**Computed values for crystals that contain niobium: density, mean nearest-neighbour distance and formation energy**

This table gives calculated values of the density, mean nearest-neighbour distance and formation energy for 17 crystals that contain niobium. The calculations were carried out with PBEsol in VASP. While the other quantities were calculated, the mean atomic mass is obtained simply from the formula.

| crystal | structure | mean atomic mass (u) | density (g/cm³) | mean nearest-neighbour distance (Å) | formation energy (eV/atom) |
|---|---|---|---|---|---|
| TiNbB | P3m1 | 50.5 | 5.98 | 2.2160 | −0.248 |
| TaNbWC3 | I4mm | 82.3 | 12.73 | 2.1877 | −0.376 |
| TiNbSe4 | R-3m | 76.1 | 6.69 | 2.5823 | −0.638 |
| NbIrRu2 | P4/mmm | 121.8 | 14.07 | 2.7284 | −0.337 |
| MgNbAl2O6 | R32 | 26.7 | 4.74 | 1.8995 | −2.716 |
| BaCaNb2O6 | Pmm2 | 45.9 | 5.81 | 2.1516 | −2.919 |
| TaNb2V3N6 | Pm | 50.3 | 8.72 | 2.0977 | −1.335 |
| Ta2Nb3P5 | Immm | 79.5 | 8.27 | 2.4568 | −0.614 |
| NaNbO3 | cubic perovskite | 32.8 | 4.44 | 2.1344 | −2.586 |
| Li2TaNbO6 | P4/mmm | 38.4 | 5.26 | 2.1147 | −2.577 |
| LaNbO4 | P2_1 | 49.3 | 6.35 | 1.9998 | −3.183 |
| NbW2MoSi6Ge2 | Pm | 72.5 | 8.61 | 2.6170 | −0.418 |
| Nb2VC3 | Immm | 45.5 | 7.31 | 2.1507 | −0.552 |
| Sr2NbGaN4 | P4mm | 49.2 | 5.51 | 2.0810 | −0.922 |
| TaNb3Ge4Sb2As2 | I4mm | 95.3 | 8.95 | 2.6919 | −0.416 |
| Ta2NbP3 | P-62c | 91.3 | 8.64 | 2.4200 | −0.421 |
| NbV4Mo | F-43m | 65.4 | 7.60 | 2.6174 | −0.042 |

Of all the entries, MgNbAl2O6 shows the smallest mean nearest-neighbour distance and NbIrRu2 the largest, with values of 1.8995 Å and 2.7284 Å respectively. As a rule, though not without exceptions, the crystals whose mean atomic mass is higher are also those whose mean nearest-neighbour distance is larger. The comparison of TaNbWC3 with NbV4Mo runs against this pattern. Although TaNbWC3 has a higher mean atomic mass (82.3 u versus 65.4 u), its mean nearest-neighbour distance of 2.1877 Å is smaller than that of NbV4Mo (2.6174 Å).